For 7 scandium-doped crystals, density of states near the Fermi level, change in volume per atom and distance to the site's neighbours were calculated with rev-vdW-DF2 using VASP 6.6.1. The results are listed below.

```
crystal    crystal structure                      defect  DOS within 0.4 eV of the Fermi level (states/eV per atom)  change in volume (%)  mean distance to neighbours (Å)
VS2                 P6_3/mmc  Sc-doped, cell of 24 atoms                                                       0.60                  2.80                             2.49
TiWSe4                 P-6m2  Sc-doped, cell of 24 atoms                                                       0.53                  2.27                             2.65
TiMoTe4                P-6m2  Sc-doped, cell of 24 atoms                                                       0.74                  2.20                             2.85
TiMoS4                 P-6m2  Sc-doped, cell of 24 atoms                                                       0.53                  2.14                             2.52
NbWTe4                 P-6m2  Sc-doped, cell of 24 atoms                                                       0.49                  1.86                             2.86
TiMoTe2S2               P3m1  Sc-doped, cell of 24 atoms                                                       0.39                  1.21                             2.45
TiPtSe2S2              P-3m1  Sc-doped, cell of 24 atoms                                                       0.25                  0.17                             2.57
```

Change in volume per atom and density of states near the Fermi level tend to rise together: where change in volume per atom is larger, density of states near the Fermi level is usually higher. An exception: Sc-doped VS2 has a change in volume per atom of 2.80 % against 2.20 % for Sc-doped TiMoTe4, so the larger value, but a density of states near the Fermi level of 0.60 states/eV per atom against 0.74 states/eV per atom, which is lower. Of the crystals, 4 contain sulfur. Their density of states near the Fermi level averages 0.44 states/eV per atom, against 0.59 states/eV per atom for the remainder. Values of density of states near the Fermi level range from 0.25 states/eV per atom for Sc-doped TiPtSe2S2 to 0.74 states/eV per atom for Sc-doped TiMoTe4.